**Results for crystals of two elements: effective electron mass and minimum direct gap**

We calculate the effective electron mass and minimum direct gap of 10 crystals of two elements with TASK, using VASP 6.6.1, and collect the values in the table below. For the structures, we rely on a prior relaxation with HSE06+D3. The column for mean atomic mass comes from the formula alone and not from the calculations.

```
crystal  structure  electron mass (mₑ)  mean atomic mass (u)  minimum direct gap (eV)
PtS2     CdI2 type               0.351                 86.40                      1.4
HfS3        P2_1/m               0.622                 68.67                      2.0
SiSe2    CdI2 type               0.345                 62.01                      2.2
Al2Se5        C2/m               0.406                 64.12                      2.2
SnS2          R-3m               0.650                 60.94                      2.6
HfS2     CdI2 type               0.627                 80.87                      2.9
RuO4          C2/c               2.990                 33.01                      3.3
CO2           Cmce               2.046                 14.67                      9.5
CO2       P4_2/mnm               2.384                 14.67                      9.7
CO2         rutile               2.363                 14.67                      9.7
```

RuO4 has the largest effective electron mass in the table, 2.990 mₑ, and SiSe2 has the smallest, 0.345 mₑ. In most cases, a crystal with a larger effective electron mass also has a larger minimum direct gap. Compared with CO2 (rutile), RuO4 has a larger effective electron mass, 2.990 mₑ against 2.363 mₑ, but a minimum direct gap that is smaller, 3.3 eV against 9.7 eV. The mean effective electron mass is 2.446 mₑ among the 4 crystals that contain oxygen and 0.500 mₑ among the others.